## A table of mean nearest-neighbour distance, work function and net spin moment per atom for films that contain magnesium

For 15 films that contain magnesium I computed the mean nearest-neighbour distance, work function and net spin moment per atom with PBEsol in VASP. The table gives the results.

```
crystal          crystal structure                     film  mean nearest-neighbour distance (Å)  work function (eV)  net moment per atom (μB)
MgCuO2(100)                 Pmn2_1                    5.0 Å                               1.8778                4.93                      0.25
Mg4NiO5(10-10)                   –  14 Å, Ni at the surface                               1.9214                5.55                      0.20
Mg4CuO5(10-10)                   –  14 Å, Cu at the surface                               1.9254                5.83                      0.10
Mg3ZnCuO5(100)                   –   9 Å, Cu at the surface                               1.9728                6.01                      0.04
MgFeF4(100)                   Cmmm                   13.4 Å                               1.9788                5.52                      0.67
MgFeO2(11-20)                 R-3m                    4.4 Å                               2.0169                3.23                      0.94
Mg3Ni2O5(001)                    –  10 Å, Ni at the surface                               2.0646                4.64                      0.33
MgFe2O3(001)                     –  13 Å, Fe at the surface                               2.0835                3.39                      1.32
Mg2Mn3O5(001)                    –  11 Å, Mg at the surface                               2.1279                2.35                      1.39
MgFeRh2(110)                     –   8 Å, Mg at the surface                               2.5049                4.20                      1.11
MgMn2AlGe2(001)                  –  13 Å, Al at the surface                               2.5642                4.68                      0.70
MgMnGe(001)                 P4/nmm                    6.4 Å                               2.5708                3.56                      0.73
MgTi2Ag9(111)                    –   7 Å, Ti at the surface                               2.8725                4.35                      0.31
MgZr6Ti(111)                     –  10 Å, Ti at the surface                               2.9540                4.28                      0.05
DyMg(110)                CsCl type                    5.3 Å                               3.2268                3.46                      2.35
```

The net spin moment per atom and the work function tend to run against each other: a larger net spin moment per atom mostly comes with a smaller work function. An exception to this tendency: MgFeF4(100) has a net spin moment per atom of 0.67 μB, above the 0.05 μB of MgZr6Ti(111), but its work function (5.52 eV) is larger than that of MgZr6Ti(111) (4.28 eV). The 3 crystals that contain copper have a mean net spin moment per atom of 0.13 μB, the others one of 0.84 μB. The net spin moment per atom ranges from 0.04 μB for Mg3ZnCuO5(100) to 2.35 μB for DyMg(110).